Young's modulus and bulk modulus of crystals of space group Imm2 that contain nitrogen

Calculations with PET-OMat-S+D3(BJ), performed in UPET, provide the Young's modulus and bulk modulus of the 12 crystals of space group Imm2 that contain nitrogen tabulated below.

\begin{tabular}{lrr}
\hline
crystal & Young's modulus (GPa) & bulk modulus (GPa) \\
\hline
GaB3P2N2 & 76.97 & 56 \\
AlB3P2N2 & 78.78 & 57 \\
Al2InP2N & 126.01 & 98 \\
Hf3Si3N8 & 130.35 & 160 \\
Zr3Si3N8 & 155.77 & 156 \\
Zr3Ge3N8 & 195.75 & 177 \\
AlGa4In2N7 & 220.63 & 162 \\
In2B3PN4 & 231.86 & 193 \\
YScInN3 & 258.11 & 173 \\
Ge3Sn3N8 & 292.10 & 186 \\
ScAlGaN3 & 345.22 & 233 \\
Ga2B3PN4 & 387.61 & 223 \\
\hline
\end{tabular}

The Young's modulus and the bulk modulus show a broad tendency to go together. Crystals with a higher Young's modulus mostly also have a higher bulk modulus. Against this tendency, Zr3Si3N8 has a higher Young's modulus than Hf3Si3N8 (155.77 GPa and 130.35 GPa) but a lower bulk modulus (156 GPa and 160 GPa). The crystals ScAlGaN3 and GaB3P2N2 mark the two ends of the range in bulk modulus, with 233 GPa and 56 GPa, respectively. The 5 crystals that contain phosphorus have a mean bulk modulus of 125 GPa, compared with 178 GPa for the remaining ones.